# Minimum optical phonon frequency, Debye temperature, elastic constant C44 and elastic constant C11 for a set of crystals that contain arsenic

Calculations with MACE-MPA-0 in MACE were carried out for 7 crystals that contain arsenic. The table gives the resulting minimum optical phonon frequency, Debye temperature, elastic constant C44 and elastic constant C11.

```
crystal,min. optical phonon at Γ (cm⁻¹),elastic Debye temperature (K),C44 (GPa),C11 (GPa)
Ga2In5As7 (R3m),24,225,19.53,88
Al2SbAs (R3m),60,296,24.63,102
Ce2AsP (R-3m),110,302,63.58,123
Be2GeSnAs4 (I-4),86,321,44.76,95
TiMnSbAs (P3m1),132,334,83.78,119
BeGeAsP (R3m),86,387,38.11,136
ScAsO4 (I4_1/a),163,528,37.43,304
```

The highest minimum optical phonon frequency in the table belongs to ScAsO4, at 163 cm⁻¹. The lowest belongs to Ga2In5As7, at 24 cm⁻¹. A higher minimum optical phonon frequency generally goes together with a higher Debye temperature in this table. The tendency does not hold for Ce2AsP and BeGeAsP. Although the minimum optical phonon frequency of Ce2AsP is higher (110 cm⁻¹, compared with 86 cm⁻¹), its Debye temperature of 302 K is lower than the 387 K of BeGeAsP.